The density and volume per atom of 17 crystals of space group P4mm are tabulated below. I obtained them from calculations with PBE, carried out in VASP. Unlike the calculated columns, the mean atomic mass needs nothing beyond the formula.

| crystal | density (g/cm³) | volume per atom (Å³) | mean atomic mass (u) |
|---|---|---|---|
| WF3 | 5.567 | 17.96 | 60.21 |
| NaB4 | 1.768 | 12.44 | 13.25 |
| ZrGa2S2 | 4.343 | 22.54 | 58.96 |
| TiSi2 | 3.237 | 17.79 | 34.68 |
| Ti3AlB3 | 3.422 | 14.07 | 29.00 |
| Ca4Si3N | 2.328 | 23.05 | 32.32 |
| AlB2P3 | 2.663 | 14.71 | 23.59 |
| CaTiOs2Br2 | 6.911 | 25.16 | 104.70 |
| ZrAl3B3N | 3.791 | 11.97 | 27.33 |
| Al4B3Sb | 3.129 | 17.39 | 32.76 |
| Si3C4 | 2.983 | 10.52 | 18.90 |
| AlH6 | 0.587 | 13.34 | 4.72 |
| NdAl2S | 4.498 | 21.25 | 57.57 |
| Ge2BiO2 | 6.827 | 18.79 | 77.25 |
| NaAl2O3 | 2.218 | 15.59 | 20.83 |
| ScBiTe3S | 3.904 | 47.41 | 111.47 |
| Ti4H | 3.283 | 19.47 | 38.50 |

The data show a positive link between volume per atom and mean atomic mass, although some crystals may not follow it. One exception is Ca4Si3N: its volume per atom is larger than that of WF3 (23.05 Å³ against 17.96 Å³), yet its mean atomic mass is lower (32.32 u against 60.21 u). Taking only the 3 crystals that contain sulfur, I get a mean volume per atom of 30.40 Å³, compared with 16.59 Å³ for all other entries. ScBiTe3S has the largest volume per atom in the table, at 47.41 Å³, and Si3C4 the smallest volume per atom, at 10.52 Å³.

I expect the PBE volumes to be slightly larger than measured ones, which makes the densities slightly too low. I cannot judge from these calculations whether each of these crystals can be made. Some exist only as calculated structures on paper.